Calculations with PBE in SIESTA gave the minimum direct gap and ionisation energy of 11 films that contain scandium, which are listed in the table. Relaxed structures were taken from prior PBEsol calculations.

```
crystal             crystal structure    film  minimum direct gap (eV)  ionisation energy (eV)
ScInN2(11-20)                    R-3m   9.8 Å                    0.492                   4.015
Sc3AlInN5(110)                   I4mm   4.5 Å                    0.736                   3.574
Sc3Ga2N5(110)                  I4/mmm   6.6 Å                    0.835                   3.722
YSc2InN4(100)                   I-4m2   9.3 Å                    1.029                   3.446
Sc3InN4(11-20)                   R-3m   6.4 Å                    1.093                   3.674
Sc2GaInO6(10-10)                P-3m1   5.8 Å                    1.829                   5.769
ScGaN2(11-20)                    P3m1  10.1 Å                    2.040                   4.064
CuScO2(11-20)                P6_3/mmc   4.8 Å                    2.118                   3.925
ScAlN2(11-20)                    P3m1   8.3 Å                    2.341                   4.088
NaLi2Sc3N3Cl3(010)                 Cm  15.0 Å                    2.999                   4.733
Sc2O3(0001)                     P-3m1  11.1 Å                    4.038                   6.910
```

The highest ionisation energy in the table belonged to Sc2O3(0001) (6.910 eV), the lowest to YSc2InN4(100) (3.446 eV). Where the minimum direct gap was larger, the ionisation energy was mostly higher too. Not every pair followed it. YSc2InN4(100) had a larger minimum direct gap than ScInN2(11-20) (1.029 eV against 0.492 eV), but an ionisation energy of 3.446 eV, which was lower than the 4.015 eV of ScInN2(11-20). The 3 crystals that contain oxygen averaged 5.535 eV in ionisation energy, while all other crystals averaged 3.914 eV.